**Computed formation energy, volume per atom and band gap for crystals of space group Cm that contain arsenic**

For 8 crystals of space group Cm that contain arsenic, the table gives the formation energy, volume per atom and band gap as PBE+D4 calculations in CP2K 2026.2 yield them. The calculations play no part in the mean atomic mass, which the formula already gives.

<table>
<tr><th>crystal</th><th>mean atomic mass (u)</th><th>formation energy (eV/atom)</th><th>volume per atom (Å³)</th><th>band gap (eV)</th></tr>
<tr><td>Al3SbAsP</td><td>51.4</td><td>-0.3426</td><td>23.8</td><td>0.883</td></tr>
<tr><td>Al3SbAs2</td><td>58.8</td><td>-0.2740</td><td>24.8</td><td>0.775</td></tr>
<tr><td>Al3Ga2InAs6</td><td>65.4</td><td>-0.3273</td><td>23.8</td><td>0.762</td></tr>
<tr><td>Ga3SbAsP</td><td>72.8</td><td>-0.2496</td><td>23.7</td><td>0.318</td></tr>
<tr><td>In3SbAsP</td><td>95.4</td><td>-0.1255</td><td>29.7</td><td>0.000</td></tr>
<tr><td>Ga5In2Sb5As2</td><td>95.5</td><td>-0.1086</td><td>28.7</td><td>0.000</td></tr>
<tr><td>AlGa3Bi2As2</td><td>100.5</td><td>-0.0647</td><td>27.3</td><td>0.000</td></tr>
<tr><td>In3SbAs2</td><td>102.7</td><td>-0.1064</td><td>30.9</td><td>0.000</td></tr>
</table>

Down one group of the periodic table, with only one element changing, the band gap falls at each step: Al3SbAsP 0.883 eV, Ga3SbAsP 0.318 eV, In3SbAsP 0.000 eV. Crystals with a larger band gap tend to have a lower mean atomic mass. Calculations of this kind do not show whether all of these crystals can be made, and some of them exist only on paper.